## Crystals of space group R3m: minimum direct gaps

Calculated values of minimum direct gaps are given for 9 crystals of space group R3m. The calculations used PBEsol+D3(BJ) in SIESTA 5.4.2. Before the calculations, the structures were relaxed using PBE. Mean atomic masses are taken from the formulae, not from the calculations.

| crystal | minimum direct gap (eV) | mean atomic mass (u) |
|---|---|---|
| GaInAsP | 0.19 | 72.61 |
| AlInHgO4 | 0.19 | 58.06 |
| Al3GaInAs5 | 0.34 | 64.01 |
| AlInAs2 | 0.44 | 72.91 |
| GaInP2 | 0.57 | 61.62 |
| Zn3GeO4 | 0.83 | 41.60 |
| AlInCdO4 | 0.96 | 45.46 |
| Si7SnC8 | 1.98 | 25.71 |
| ZnS | 2.17 | 48.72 |

As a tendency, a larger minimum direct gap goes with a lower mean atomic mass. AlInAs2 and AlInHgO4 run against this: AlInAs2 has the larger minimum direct gap (0.44 eV against 0.19 eV), yet its mean atomic mass is higher, 72.91 u against 58.06 u. Crystals that contain indium (6 in the table) average 0.45 eV in minimum direct gap, and the rest 1.66 eV.